Distance to the site's neighbours, change in volume per atom and substitution energy of aluminium-doped crystals

Here we look at 8 aluminium-doped crystals. Their distance to the site's neighbours, change in volume per atom and substitution energy were calculated in SevenNet with SevenNet-0, and the table below shows the results.

| crystal | crystal structure | defect | mean distance to neighbours (Å) | change in volume (%) | substitution energy (eV) |
|---|---|---|---|---|---|
| MgZnF4 | Cmmm | Al-doped, −2% biaxial strain in the (001) plane, cell of 24 atoms | 1.858 | −1.1 | −2.696 |
| Sc2GeTe4 | I-4m2 | Al-doped, cell of 35 atoms | 2.884 | −0.6 | −0.502 |
| Sc6InCd | P-6m2 | Al-doped, cell of 48 atoms | 3.176 | −0.6 | 0.206 |
| ScPd3 | Cu3Au type | Al-doped, cell of 32 atoms | 2.800 | 0.0 | −0.517 |
| ZnS | R3m | Al-doped, cell of 30 atoms | 2.288 | 0.2 | −0.330 |
| Zr3Cu4Si2 | P-62m | Al-doped, cell of 27 atoms | 2.508 | 0.8 | 1.223 |
| HfVSi | P4/nmm | Al-doped, cell of 24 atoms | 2.693 | 1.1 | 1.722 |
| Si3N4 | I-43d | Al-doped, cell of 28 atoms | 1.870 | 1.5 | 0.639 |

There is a general tendency in the table for the change in volume per atom to increase as the substitution energy increases. Contrary to this tendency, Al-doped Sc6InCd has a higher substitution energy than Al-doped ScPd3 (0.206 eV against −0.517 eV), while its change in volume per atom is smaller (−0.6 % against 0.0 %). The 3 crystals that contain silicon have a mean substitution energy of 1.195 eV, while the others average −0.768 eV.

In what follows the defects are neutral, and the energies assume that atoms are exchanged with the pure elements.